## Crystals of space group R3m, calculated estimated Vickers hardness and elastic constant C13

Below are estimated Vickers hardness and elastic constant C13 of 7 crystals of space group R3m. All values were calculated with PET-MAD-S 1.6 in UPET 0.3.1.

| crystal | estimated Vickers hardness (GPa) | C13 (GPa) |
|---|---|---|
| Al4Sb3As | 5 | 28.1 |
| In5SbAs3P | 4 | 32.6 |
| AlInP2 | 5 | 38.6 |
| In2SbP | 3 | 32.0 |
| GaB6Sb2As5 | 13 | 41.2 |
| AlGa4N5 | 17 | 81.0 |
| GaIn6P7 | 5 | 37.4 |

Elastic constant C13 ranges from 28.1 GPa for Al4Sb3As to 81.0 GPa for AlGa4N5. Where the elastic constant C13 is higher, the estimated Vickers hardness is usually higher too. The trend fails for In5SbAs3P against Al4Sb3As. Elastic constant C13: 32.6 GPa and 28.1 GPa. Estimated Vickers hardness: 4 GPa and 5 GPa. So In5SbAs3P has the higher elastic constant C13, yet its estimated Vickers hardness is lower. Split by whether they contain gallium, the crystals give mean elastic constant C13 values of 53.2 GPa (3 crystals) and 32.8 GPa (the rest).